Here 11 crystals of three elements are listed with mean nearest-neighbour distance and density. These values were calculated in the unnamed plane-wave code with PBE+D3(BJ). Mean atomic masses come from the chemical formula alone.

| crystal | mean nearest-neighbour distance (Å) | mean atomic mass (u) | density (g/cm³) |
|---|---|---|---|
| BiSbBr (Cm) | 2.82 | 137 | 7.10 |
| PtTeSe (P-3m1) | 2.62 | 134 | 10.21 |
| Sb2TeSe2 (R-3m) | 2.88 | 106 | 6.29 |
| Mo2TeSe3 (P3m1) | 2.56 | 93 | 7.41 |
| Al2BiBr (Cm) | 2.61 | 86 | 5.05 |
| NbReS4 (P-6m2) | 2.42 | 68 | 6.33 |
| NbMo3S8 (Pmm2) | 2.41 | 53 | 5.03 |
| TiSeS (R3m) | 2.47 | 53 | 4.45 |
| Cr2MoS6 (C2/m) | 2.27 | 44 | 4.48 |
| AsH4F (P6_3mc) | 1.34 | 16 | 1.06 |
| AlHO2 (Cmc2_1) | 1.45 | 15 | 3.11 |

Crystals with a higher mean atomic mass mostly have a larger mean nearest-neighbour distance as well. The rule has exceptions. One exception is BiSbBr. Its mean atomic mass of 137 u exceeds the 106 u of Sb2TeSe2. Its mean nearest-neighbour distance, 2.82 Å, is nevertheless smaller than the 2.88 Å of Sb2TeSe2. Of the crystals in the table, Sb2TeSe2 has the largest mean nearest-neighbour distance, at 2.88 Å. The smallest mean nearest-neighbour distance belongs to AsH4F, at 1.34 Å.